Here are 7 crystals that contain gallium, with their density, Fermi velocity and mean nearest-neighbour distance as calculated with AM05 using VASP. No calculation was needed for the mean atomic mass, which the formula determines.

\begin{tabular}{lrrrrr}
\hline
crystal & structure & mean atomic mass (u) & density (g/cm³) & mean Fermi velocity (×10⁵ m/s) & mean nearest-neighbour distance (Å) \\
\hline
AlGaAsN & Pmm2 & 46 & 4.81 & 4.51 & 2.092 \\
AlGaSbN & Pmm2 & 58 & 5.25 & 7.59 & 2.132 \\
GaN & WC type & 42 & 7.01 & 5.04 & 2.154 \\
GaTe & rock salt & 99 & 6.71 & 11.83 & 2.901 \\
GaSb & rock salt & 96 & 6.90 & 11.76 & 2.846 \\
LaGa2 & P6/mmm & 93 & 6.68 & 4.51 & 2.745 \\
CaGa2 & R-3m & 60 & 4.18 & 6.89 & 2.784 \\
\hline
\end{tabular}

As a rule, Fermi velocity and mean nearest-neighbour distance rise together in this table. Not every pair fits. With a Fermi velocity of 7.59 ×10⁵ m/s, AlGaSbN is ahead of LaGa2 at 4.51 ×10⁵ m/s, but its mean nearest-neighbour distance of 2.132 Å is smaller than the 2.745 Å of LaGa2.